This data set holds 14 films that contain cadmium with their band gap and ionisation energy, all calculated with PBE using the unnamed code.

```
crystal               crystal structure    film  band gap (eV)  ionisation energy (eV)
ZnCdHgTe3(010)                     Imm2   9.2 Å            1.1                   5.118
CdAs(001)                          Pbca   4.1 Å            1.1                   4.558
Zn2Cd3S5(010)                        Cm   6.0 Å            1.9                   5.932
ZnCd3Se2S2(010)                      Cm   8.4 Å            1.6                   5.845
Zn3Cd3TeSe3S2(10-10)               P31m  12.6 Å            1.5                   5.687
Li4CdP2(11-20)                     R-3m   8.7 Å            1.1                   4.234
ZnCdTeSe(11-20)                     R3m  10.9 Å            1.3                   5.437
MgZn3Cd2O6(100)                      C2  10.1 Å            1.0                   5.716
CdTe(110)                   zinc blende   7.0 Å            1.5                   5.292
Cd3TeS2(11-20)                    P-3m1   8.0 Å            0.4                   5.068
Be3CdTe2S2(11-20)                   R3m   3.9 Å            2.6                   5.939
CdHg2Te2Se(11-20)                  P3m1   9.2 Å            0.8                   5.185
CdSnTeSe(11-20)                     R3m   6.5 Å            1.4                   4.916
CdS(11-20)                     wurtzite   8.4 Å            1.8                   6.130
```

In most pairs of crystals, the one with the higher ionisation energy also had the larger band gap. Not every pair followed it. MgZn3Cd2O6(100) had a higher ionisation energy than CdSnTeSe(11-20) (5.716 eV against 4.916 eV), but a band gap of 1.0 eV, which was smaller than the 1.4 eV of CdSnTeSe(11-20). The mean ionisation energy was 5.767 eV for the 6 crystals that contain sulfur and 5.057 eV for the rest. CdS(11-20) came out with the highest ionisation energy (6.130 eV), while Li4CdP2(11-20) had the lowest (4.234 eV).